This entry lists 11 crystals that contain selenium together with their density, volume per atom and formation energy, which I obtained from PBE calculations in GPAW.

<table>
<tr><th>crystal</th><th>structure</th><th>density (g/cm³)</th><th>volume per atom (Å³)</th><th>formation energy (eV/atom)</th></tr>
<tr><td>GaInTeSe</td><td>Fmmm</td><td>5.57</td><td>29.2</td><td>-0.389</td></tr>
<tr><td>CsReSe4</td><td>I4_1/amd</td><td>4.30</td><td>40.9</td><td>-0.430</td></tr>
<tr><td>CdSn2Te2Se</td><td>P3m1</td><td>6.40</td><td>29.6</td><td>-0.321</td></tr>
<tr><td>RhSe2</td><td>Pa-3</td><td>7.65</td><td>18.9</td><td>-0.386</td></tr>
<tr><td>SnPbTeSe</td><td>R3m</td><td>7.04</td><td>31.4</td><td>-0.409</td></tr>
<tr><td>Ge2SnSe3</td><td>P-3m1</td><td>5.72</td><td>24.2</td><td>-0.281</td></tr>
<tr><td>Pt3As2Se2</td><td>I2_13</td><td>10.76</td><td>19.7</td><td>-0.148</td></tr>
<tr><td>Ba2AlAsSe6</td><td>P4/mmm</td><td>5.22</td><td>27.1</td><td>-0.889</td></tr>
<tr><td>CsLaTeSe</td><td>Pmm2</td><td>3.69</td><td>53.9</td><td>-1.391</td></tr>
<tr><td>Cu2SeO</td><td>P-6m2</td><td>6.96</td><td>13.2</td><td>-0.068</td></tr>
<tr><td>Ba2Sr2TeSe3</td><td>P4mm</td><td>4.67</td><td>36.2</td><td>-1.943</td></tr>
</table>

In this set the volume per atom is smallest for Cu2SeO (13.2 Å³) and largest for CsLaTeSe (53.9 Å³). There is a tendency for the volume per atom to be smaller in crystals whose formation energy is higher, but it does not hold for every pair. Compare CdSn2Te2Se with Ba2AlAsSe6: the first has the higher formation energy (-0.321 eV/atom against -0.889 eV/atom) and still the larger volume per atom (29.6 Å³ against 27.1 Å³). A further exception appears when I compare Ge2SnSe3 with RhSe2. Ge2SnSe3 has the higher formation energy of the two, -0.281 eV/atom against -0.386 eV/atom, yet the volume per atom of Ge2SnSe3 is larger, with 24.2 Å³ against 18.9 Å³ for RhSe2. Mean volume per atom: 36.1 Å³ over the 5 crystals that contain tellurium, 24.0 Å³ over the rest.